Crystals of three elements: volume per atom and density

This table holds calculated volume per atom and density for 14 crystals of three elements. The method was MACE-MPA-0, and the program was MACE. The column of mean atomic mass needs no calculation. The formula fixes it.

```
crystal           mean atomic mass (u)  volume per atom (Å³)  density (g/cm³)
NbW3C4 (Imm2)                    86.56                10.568           13.601
Mn2CuPt (F-43m)                  92.13                13.752           11.124
HfTaO4 (P-4m2)                   70.57                10.944           10.708
Ta2Nb4C3 (C2/m)                  85.51                13.987           10.151
Ta2WSi6 (C222)                   79.36                14.063            9.371
MnFeCo (Fmm2)                    56.57                11.187            8.397
CoNiC2 (Amm2)                    35.41                 7.804            7.535
FeCo3B4 (Cm)                     34.49                 7.839            7.305
ZrNbC2 (P4/nmm)                  52.04                12.263            7.046
Co3NiSi4 (R3)                    43.48                10.815            6.676
AlIn2N3 (P6_3mc)                 49.77                14.241            5.804
ScSbO3 (R3m)                     42.94                15.408            4.628
Ti6Si2B (P-62m)                  39.35                14.624            4.468
Na4ClF3 (Pm-3m)                  23.05                16.547            2.313
```

In most cases, where the density is higher, the mean atomic mass is higher. Not all pairs follow the trend. CoNiC2 has a higher density than AlIn2N3 (7.535 g/cm³ vs. 5.804 g/cm³). Its mean atomic mass is lower, though: 35.41 u vs. 49.77 u. AlIn2N3 has a higher mean atomic mass than CoNiC2. Its volume per atom is larger, 14.241 Å³ against 7.804 Å³. Since density is mass over volume per atom, AlIn2N3 ends up less dense. Mean density: 10.266 g/cm³ for the 3 crystals that contain niobium, 7.121 g/cm³ for the others. Top of the range in density: NbW3C4, 13.601 g/cm³. Bottom: Na4ClF3, 2.313 g/cm³.